# Entropy at 298 K, longitudinal speed of sound, elastic constant C12 and Young's modulus of crystals that contain zinc

Using VASP 6.6.1 with PBEsol, we computed the entropy at 298 K, longitudinal speed of sound, elastic constant C12 and Young's modulus of 7 crystals that contain zinc. The results are listed in the table.

```
crystal     structure  entropy at 298 K (J/(K·mol of atoms))  longitudinal speed of sound (km/s)  C12 (GPa)  Young's modulus (GPa)
MgZnHgTe3        P3m1                                  44.73                                3.25       30.3                     40
BaZn        CsCl type                                  53.17                                3.06       14.9                     45
MgZnBeTe3        P3m1                                  35.99                                3.91       30.8                     53
ZnGa2S4           I-4                                  28.53                                4.79       33.8                     76
ZnCu2SiSe4      I-42m                                  34.86                                4.61       60.6                     79
Zn2SeS           P3m1                                  33.03                                4.81       54.3                     81
ZrZn        CsCl type                                  36.05                                5.04      100.8                    131
```

Of all the crystals in the table, ZrZn had the highest Young's modulus (131 GPa), and MgZnHgTe3 had the lowest Young's modulus (40 GPa). I found that a higher longitudinal speed of sound usually went together with a higher Young's modulus. An exception to this was MgZnHgTe3: its longitudinal speed of sound (3.25 km/s) was higher than that of BaZn (3.06 km/s), but its Young's modulus (40 GPa) was lower than that of BaZn (45 GPa).